Formation energy, mean nearest-neighbour distance, band gap and effective hole mass for a set of crystals of space group P2_1/m

For 19 crystals of space group P2_1/m, the formation energy, mean nearest-neighbour distance, band gap and effective hole mass were calculated with rev-vdW-DF2 using VASP. The results are collected in the following table.

| crystal | formation energy (eV/atom) | mean nearest-neighbour distance (Å) | band gap (eV) | hole mass (mₑ) |
|---|---|---|---|---|
| Ca3SO6 | -2.6341 | 1.8658 | 3.49 | 1.264 |
| Ge3SO6 | -1.3351 | 1.7235 | 3.00 | 2.117 |
| PbSeO3 | -1.1686 | 1.8921 | 2.87 | 2.034 |
| SrSnO2 | -2.1711 | 2.1585 | 1.68 | 3.147 |
| CrMoO6 | -1.8654 | 1.7103 | 1.31 | 1.987 |
| ZnSnO2 | -1.3441 | 2.0461 | 1.12 | 1.386 |
| PdSeO3 | -0.7174 | 1.8100 | 1.02 | 2.165 |
| CrWO6 | -1.9204 | 1.7281 | 0.99 | 1.724 |
| WMoSe3S | -0.7104 | 2.4759 | 0.83 | 0.941 |
| GeSnS2 | -0.4817 | 2.5200 | 0.79 | 0.462 |
| WMoTe3Se | -0.2556 | 2.6400 | 0.69 | 1.723 |
| Sn2SeS | -0.5330 | 2.6997 | 0.63 | 0.381 |
| SnPb2O3 | -1.3224 | 2.2649 | 0.52 | 1.243 |
| HfPtSe4 | -0.8302 | 2.5772 | 0.48 | 0.608 |
| Ge3SnSe4 | -0.2916 | 2.6678 | 0.48 | 0.170 |
| Sn2Se3S | -0.3760 | 2.6789 | 0.47 | 0.726 |
| GeSnTeSe | -0.2205 | 2.7316 | 0.42 | 0.346 |
| GeBiSbTe4 | -0.1517 | 2.9952 | 0.36 | 0.067 |
| PtSnSe2S2 | -0.4248 | 2.4892 | 0.30 | 0.430 |

A larger mean nearest-neighbour distance generally goes together with a higher formation energy in this table. The tendency does not hold for SrSnO2 and Ge3SO6. Although the mean nearest-neighbour distance of SrSnO2 is larger (2.1585 Å, compared with 1.7235 Å), its formation energy of -2.1711 eV/atom is lower than the -1.3351 eV/atom of Ge3SO6. Whether each of these crystals can be made is not settled by such calculations, and several exist only on paper.